Calculated values of maximum atomic spin moment, degree of spin polarisation near the Fermi level and density of states near the Fermi level for a set of crystals of space group P4mm

This table collects 16 crystals of space group P4mm. Their maximum atomic spin moment, degree of spin polarisation near the Fermi level and density of states near the Fermi level were calculated with VASP at the r2SCAN level. Structure relaxation was done in an earlier step, using PBEsol. The mean atomic mass is not a calculated result. It follows directly from the formula.

\begin{tabular}{lrrrr}
\hline
crystal & max. spin moment of an atom (μB) & degree of spin polarisation (\%) & mean atomic mass (u) & DOS within 0.2 eV of the Fermi level (states/eV per atom) \\
\hline
CrFeNiCu & 2.9 & 10.3 & 58 & 0.81 \\
Mn3Ru3Sn2 & 3.4 & 14.5 & 88 & 0.83 \\
Al2CoNi3 & 1.6 & 15.2 & 48 & 0.52 \\
MnAlCoNi & 3.5 & 16.1 & 50 & 0.35 \\
Mn3In2Ru3C2 & 3.3 & 25.4 & 72 & 0.47 \\
CoCu2Sn & 1.1 & 31.3 & 76 & 0.52 \\
Co2Ni2Pt3Ru & 2.1 & 36.0 & 115 & 0.98 \\
Ti2Ta2NiRu5 & 0.7 & 36.2 & 102 & 0.56 \\
ZnCrFeNi & 3.3 & 39.6 & 58 & 0.67 \\
MnFe2Pd5Pt2 & 4.0 & 43.4 & 109 & 0.76 \\
Zn2Fe3Co3C2 & 2.2 & 45.0 & 50 & 0.65 \\
Mn3Co3Sn2 & 3.2 & 46.3 & 72 & 0.73 \\
MnCo2Ni2Pt3 & 3.4 & 54.6 & 109 & 0.83 \\
Mn3Fe3Sn2 & 3.0 & 54.7 & 71 & 0.56 \\
MnCoNiPd & 3.8 & 61.9 & 70 & 0.73 \\
FeNi3Pd2 & 3.1 & 72.2 & 74 & 1.09 \\
\hline
\end{tabular}

The maximum atomic spin moment does not follow the degree of spin polarisation near the Fermi level in any obvious pattern within this set.